Crystals that contain magnesium: computed shear modulus and formation energy

For 8 crystals that contain magnesium, the shear modulus and formation energy were calculated with PET-OMat-S using UPET, and the results are collected in the following table.

| crystal | structure | shear modulus (GPa) | formation energy (eV/atom) |
|---|---|---|---|
| LiMgP | P-62m | 43.1 | −0.7179 |
| Mg6SiGe2 | Immm | 41.2 | −0.2301 |
| LaMgGa | P-62m | 30.6 | −0.4774 |
| MgCu2SiS4 | Pmn2_1 | 29.7 | −0.7139 |
| Li2Mg2BiAs | P4mm | 24.1 | −0.4861 |
| Mg3SbAs | Cmme | 23.0 | −0.3478 |
| Mg5TeSeS3 | R3m | 17.3 | −1.2393 |
| MgCd2Te3 | P3m1 | 12.4 | −0.6013 |

Among these crystals, the highest shear modulus belongs to LiMgP (43.1 GPa) and the lowest shear modulus to MgCd2Te3 (12.4 GPa). Judging from these values, shear modulus and formation energy are not related in any evident manner.